Let's start with the table. It has 7 crystals of space group P31m, and the bulk modulus, Young's modulus and lattice parameter a for each come from calculations with PBE in VASP 6.6.1.

```
crystal,bulk modulus (GPa),Young's modulus (GPa),a (Å)
TiWN,271.66,385.0,5.14
Ga6P5N,85.47,135.6,6.53
Al3Ga2InP6,76.52,111.2,6.82
Al6As5P,69.15,99.9,6.96
Mg2Zn3CdSe3S3,53.71,56.2,7.01
Al6Sb3As2P,58.48,83.3,7.26
Mg3Cd3Te2SeS3,44.34,40.1,7.51
```

Here the order by bulk modulus and the order by Young's modulus agree completely, without a single exception. For Young's modulus, the two ends are TiWN at 385.0 GPa and Mg3Cd3Te2SeS3 at 40.1 GPa.